### Table of mean nearest-neighbour distance and density for crystals of space group I4/mmm

Calculations with r2SCAN in GPAW gave mean nearest-neighbour distance and density for 10 crystals of space group I4/mmm, as tabulated below. The mean atomic mass is not a calculated result. It follows from the formula.

\begin{tabular}{lrrr}
\hline
crystal & mean nearest-neighbour distance (Å) & density (g/cm³) & mean atomic mass (u) \\
\hline
Na2PdH4 & 1.88 & 2.88 & 22.35 \\
Sr2ZnP2 & 2.53 & 3.38 & 60.51 \\
Sr2ZnAs2 & 2.61 & 4.05 & 78.09 \\
InS & 2.66 & 4.20 & 73.44 \\
Sr2ZnN2 & 2.11 & 4.69 & 53.73 \\
ScAlTl2F8 & 2.04 & 5.56 & 52.72 \\
Sc2InN3 & 2.23 & 5.78 & 41.13 \\
SrNi2Ge2 & 2.54 & 6.52 & 70.05 \\
NbH & 1.96 & 7.76 & 46.96 \\
W2Mo & 2.74 & 16.16 & 154.54 \\
\hline
\end{tabular}

- Mean nearest-neighbour distance is largest for W2Mo (2.74 Å) and smallest for Na2PdH4 (1.88 Å).
- Mean atomic mass and mean nearest-neighbour distance tend to rise together: where mean atomic mass is higher, mean nearest-neighbour distance is usually larger.
- Compare ScAlTl2F8 and Sc2InN3: ScAlTl2F8 has the higher mean atomic mass (52.72 u, 41.13 u), yet its mean nearest-neighbour distance of 2.04 Å is smaller than that of Sc2InN3, 2.23 Å.